## Density, minimum direct gap and mean nearest-neighbour distance of crystals that contain nitrogen

The table below lists the density, minimum direct gap and mean nearest-neighbour distance of 16 crystals that contain nitrogen, calculated with PBEsol in the unnamed plane-wave code.

| crystal | structure | density (g/cm³) | minimum direct gap (eV) | mean nearest-neighbour distance (Å) |
|---|---|---|---|---|
| Si3Ge3N8 | Cc | 4.30 | 3.50 | 1.756 |
| Hf3Ge3N8 | Imm2 | 8.62 | 1.03 | 1.965 |
| NbN | I4_1md | 8.32 | 0.64 | 2.206 |
| ThLi2N2 | P-3 | 7.12 | 2.25 | 2.104 |
| InAlN2 | P-4m2 | 5.52 | 1.11 | 1.975 |
| Sc3InN4 | I4/mmm | 5.51 | 0.63 | 2.226 |
| AlGa3P2N2 | Cm | 4.44 | 0.39 | 2.042 |
| Al2InN3 | P-3m1 | 6.01 | 2.92 | 2.096 |
| AlGa4InN6 | R3 | 5.91 | 1.69 | 1.939 |
| AgC2N3 | Cmcm | 3.29 | 2.94 | 1.327 |
| Ba3ZnN2O | P4/mmm | 5.78 | 0.33 | 2.265 |
| Ti3N2O3 | Cmcm | 4.04 | 1.59 | 1.951 |
| Ba3B2N4 | P2_12_12_1 | 4.83 | 2.68 | 1.806 |
| AlGa2In3N6 | Cm | 6.22 | 0.68 | 1.967 |
| V3In3N8 | P-6 | 4.91 | 0.86 | 1.843 |
| Ga2InN3 | C222 | 6.49 | 0.70 | 1.990 |

- Ordering the crystals by minimum direct gap shows that the mean nearest-neighbour distance mostly runs the other way. Those with a larger minimum direct gap usually have a smaller mean nearest-neighbour distance.
- A counterexample is provided by Al2InN3 and V3In3N8. The former has the larger minimum direct gap, 2.92 eV as opposed to 0.86 eV, but the larger mean nearest-neighbour distance, 2.096 Å as opposed to 1.843 Å.
- Although the minimum direct gap of Al2InN3 (2.92 eV) is close to that of AgC2N3 (2.94 eV), the two differ clearly in mean nearest-neighbour distance, with 2.096 Å against 1.327 Å.
- The largest minimum direct gap in the table belongs to Si3Ge3N8 (3.50 eV), whereas the smallest minimum direct gap is found for Ba3ZnN2O (0.33 eV).